## Crystals that contain aluminium: density, effective hole mass and formation energy

The table holds calculated density, effective hole mass and formation energy for 8 crystals that contain aluminium. All runs used RPBE+D3 in VASP.

| crystal | structure | density (g/cm³) | hole mass (mₑ) | formation energy (eV/atom) |
|---|---|---|---|---|
| Al2SbAs | P-4m2 | 3.948 | 0.2 | −0.29 |
| Al4SbAs3 | P3m1 | 3.811 | 0.3 | −0.37 |
| AlGaCdTe4 | I-4 | 5.198 | 0.3 | −0.43 |
| Al2TeSe | R3m | 3.786 | 0.4 | −0.52 |
| AlGaIn2S6 | P-6m2 | 4.041 | 0.9 | −0.69 |
| Al4SeS3 | P-3m1 | 2.576 | 0.6 | −0.87 |
| Al4SeS3 | P-6m2 | 2.576 | 0.7 | −0.87 |
| AlGaIn2O6 | P-6m2 | 6.018 | 2.0 | −1.93 |

The effective hole mass is largest for AlGaIn2O6 and smallest for Al2SbAs, at 2.0 mₑ and 0.2 mₑ respectively. The effective hole mass and the formation energy tend to move in opposite directions in this table. Compare AlGaIn2S6 with Al4SeS3 (P-3m1): AlGaIn2S6 has the larger effective hole mass (0.9 mₑ versus 0.6 mₑ), but a formation energy (−0.69 eV/atom) that is higher than that of Al4SeS3 (P-3m1) (−0.87 eV/atom). Averaged over the 3 crystals that contain gallium, the effective hole mass is 1.1 mₑ, against 0.4 mₑ for the rest.